### Poisson's ratio, minimum optical phonon frequency and longitudinal speed of sound computed for a set of crystals of space group P4/mmm that contain carbon

The table below lists the Poisson's ratio, minimum optical phonon frequency and longitudinal speed of sound of 18 crystals of space group P4/mmm that contain carbon, all calculated with r2SCAN in the unnamed code.

```
crystal    Poisson's ratio  min. optical phonon at Γ (cm⁻¹)  longitudinal speed of sound (km/s)
HfTiC2              0.1939                            220.1                                7.41
HfNbC2              0.1961                            187.4                                7.35
Hf2TaNbC4           0.1966                            117.3                                6.92
HfTi3C4             0.1991                            151.3                                8.43
Ti2TaNbC4           0.1998                            135.7                                8.56
Zr2CN               0.2015                            212.8                                8.48
Ti4CN3              0.2089                            206.0                               10.34
TaVC2               0.2117                            199.9                                7.77
HfTa3C4             0.2134                            116.6                                6.61
HfTiPC              0.2158                           -117.0                                6.61
TaNbV2C4            0.2199                            126.9                                8.37
HfTiAsC             0.2272                           -175.2                                6.01
TiNbCN              0.2282                            237.7                                9.24
Ta3NbC4             0.2301                            118.0                                7.01
TiTaCN              0.2322                            215.4                                7.61
HfTiCO              0.2423                            186.3                                6.91
ZrHfCO              0.2615                            161.3                                6.44
TiAlC2              0.2768                            239.2                                9.69
```

Crystals with a higher minimum optical phonon frequency tend to have a higher longitudinal speed of sound as well, though this is a tendency and not a strict rule. An exception to watch for is HfTiC2. Its minimum optical phonon frequency of 220.1 cm⁻¹ is above the 135.7 cm⁻¹ of Ti2TaNbC4, and still its longitudinal speed of sound (7.41 km/s) is lower than that of Ti2TaNbC4 (8.56 km/s). Another case is HfNbC2 against TaNbV2C4. With 187.4 cm⁻¹, HfNbC2 has a higher minimum optical phonon frequency than TaNbV2C4 with 126.9 cm⁻¹, and still the longitudinal speed of sound of HfNbC2, 7.35 km/s, is lower than that of TaNbV2C4, 8.37 km/s. Phonon frequencies below zero in this table are imaginary frequencies. They mean the structure is not stable in this form, so do not treat it as a finished result. Keep in mind that these calculations say nothing about whether every one of these crystals can actually be made. Some exist only on paper.